**Crystals of two elements: density of states near the Fermi level and density**

The table lists the density of states near the Fermi level and density of 13 crystals of two elements, calculated with RPBE in GPAW.

```
crystal,DOS within 0.2 eV of the Fermi level (states/eV per atom),density (g/cm³)
LiSi2 (CdI2 type),0.40,1.826
Si3C (P-4m2),0.11,2.629
BaSi2 (CdI2 type),0.32,4.037
YSi (Cmcm),0.53,4.394
GaP (rock salt),0.57,4.723
YAs (rock salt),0.10,5.380
In2O (Pn-3m),0.56,5.816
Fe3Si (Fm-3m),0.76,7.149
In3Bi (Fm-3m),0.52,7.538
GaFe3 (Fm-3m),1.07,7.864
CuIr (R-3m),1.25,15.460
IrMo (P-3m1),1.00,15.521
IrMo (WC type),0.81,15.816
```

In general, a higher density goes with a higher density of states near the Fermi level in this table, although the relation does not hold for every pair. One deviation is found for YAs and LiSi2. The density is 5.380 g/cm³ for YAs and 1.826 g/cm³ for LiSi2, while the density of states near the Fermi level is 0.10 states/eV per atom and 0.40 states/eV per atom, so the density of states near the Fermi level of YAs is lower despite its higher density. A further exception is found for In3Bi and GaP: the density of In3Bi is higher (7.538 g/cm³ against 4.723 g/cm³), yet its density of states near the Fermi level is lower (0.52 states/eV per atom against 0.57 states/eV per atom). Among the listed crystals, the density of states near the Fermi level of CuIr is highest and that of YAs is lowest, with 1.25 states/eV per atom and 0.10 states/eV per atom respectively.